### Crystals of space group Pm-3n: maximum zone-centre phonon frequency without LO shift, minimum optical phonon frequency and volume per atom

For 11 crystals of space group Pm-3n, the maximum zone-centre phonon frequency without LO shift, minimum optical phonon frequency and volume per atom were computed with MACE-MPA-0, using MACE. The results are given in the table.

```
crystal  max. phonon at Γ, no LO shift (cm⁻¹)  min. optical phonon at Γ (cm⁻¹)  volume per atom (Å³)
Hf3Pt                                     134                             16.1                 19.68
NbMo3                                     166                             68.3                 16.99
TaW3                                      165                             75.8                 16.72
TaMo3                                     156                             68.4                 16.56
AgMo3                                     180                             73.1                 15.98
V3Sn                                      201                             24.6                 15.29
Re3Si                                     320                            −72.1                 14.16
V3Ir                                      214                             67.9                 13.43
V3Co                                      177                             73.4                 12.37
Cr3Ga                                     267                            143.9                 12.27
Mn3Si                                     291                            102.2                 11.12
```

Of all the crystals listed, Hf3Pt has the largest volume per atom, at 19.68 Å³. The smallest value belongs to Mn3Si, at 11.12 Å³. The volume per atom and the maximum zone-centre phonon frequency without LO shift tend to move in opposite directions here: a larger volume per atom usually comes with a lower maximum zone-centre phonon frequency without LO shift. The trend does not hold for NbMo3 and TaMo3. The volume per atom is 16.99 Å³ for NbMo3 and 16.56 Å³ for TaMo3, while the maximum zone-centre phonon frequency without LO shift is 166 cm⁻¹ and 156 cm⁻¹ respectively, so the maximum zone-centre phonon frequency without LO shift of NbMo3 is higher. V3Co and Cr3Ga have nearly the same volume per atom (12.37 Å³ and 12.27 Å³) but clearly different maximum zone-centre phonon frequencies without LO shift: 177 cm⁻¹ and 267 cm⁻¹.

When a negative frequency appears in the phonon table, it should not be taken literally. It marks an imaginary frequency, and that in turn means the structure is not stable as it stands.